For 15 crystals of three elements, the formation energy, minimum direct gap, density and volume per atom given here were calculated with PBE+D4, using VASP.

```
crystal  structure  formation energy (eV/atom)  minimum direct gap (eV)  density (g/cm³)  volume per atom (Å³)
Hg3SeS2         C2                       -0.19                      0.9            8.387                 24.58
RbLi2Sb    Heusler                       -0.38                      1.5            3.691                 24.87
GaInSe2        R3m                       -0.48                      0.3            5.348                 26.59
BiTeI         P3m1                       -0.51                      1.1            6.927                 37.04
Zn3SeS2       C222                       -0.67                      1.2            5.066                 18.53
Al2SeS       P-6m2                       -0.78                      2.3            2.999                 22.84
Ba2BeN2     I4/mmm                       -0.82                      0.8            5.148                 20.11
KAgI2        P-3m1                       -1.00                      2.4            4.840                 34.37
Al5AuS8      F-43m                       -1.05                      1.3            3.852                 18.12
Al5CuS8      F-43m                       -1.14                      1.6            3.111                 17.35
Li6Br3N      Fm-3m                       -1.18                      2.4            2.780                 17.64
KAgCl2       P-3m1                       -1.20                      2.7            3.547                 25.50
AgHF2         R-3m                       -1.27                      1.6            4.227                 14.43
CaCdI4        P2/m                       -1.44                      2.3            4.896                 37.31
NaHF2         R-3m                       -2.29                      7.1            2.115                 12.17
```

- For most pairs of crystals in the table, the one with the larger minimum direct gap has the lower density.
- An exception is KAgI2 compared with Al5CuS8: its minimum direct gap is larger, 2.4 eV against 1.6 eV, yet its density, 4.840 g/cm³, is higher than the 3.111 g/cm³ of Al5CuS8.
- At the upper end of the density values stands Hg3SeS2, with 8.387 g/cm³. At the lower end stands NaHF2, with 2.115 g/cm³.
- Separating the 3 crystals that contain aluminium from the others gives mean density values of 3.321 g/cm³ and 4.748 g/cm³ respectively.